Calculated basal-plane product of resistivity and mean free path and volume per atom of crystals of space group R-3m that contain silver

Each row of the table below is one of 9 crystals of space group R-3m that contain silver. The columns give the basal-plane product of resistivity and mean free path and volume per atom, which we calculated with PBEsol in the unnamed code.

| crystal | basal-plane product of resistivity and mean free path (×10⁻¹⁶ Ω m²) | volume per atom (Å³) |
|---|---|---|
| AgSn2 | 8.53 | 24.797 |
| Ag2Sn | 8.91 | 19.462 |
| CuAgSn | 10.32 | 18.791 |
| InAg2 | 8.13 | 18.724 |
| CdAg2 | 10.42 | 17.627 |
| Ag2Au | 8.24 | 16.743 |
| AlAg | 7.42 | 16.204 |
| AgPt | 7.40 | 15.615 |
| AgRu | 4.97 | 14.835 |

As a rule, a larger basal-plane product of resistivity and mean free path went along with a larger volume per atom in this table. The rule was a tendency, and it had exceptions. The trend did not hold for every pair. CdAg2 had the larger basal-plane product of resistivity and mean free path (10.42 ×10⁻¹⁶ Ω m² against 8.53 ×10⁻¹⁶ Ω m²), yet its volume per atom (17.627 Å³) was smaller than that of AgSn2 (24.797 Å³). We split the table into two groups. The 3 crystals that contain tin had a mean basal-plane product of resistivity and mean free path of 9.25 ×10⁻¹⁶ Ω m², and the rest had a mean of 7.76 ×10⁻¹⁶ Ω m².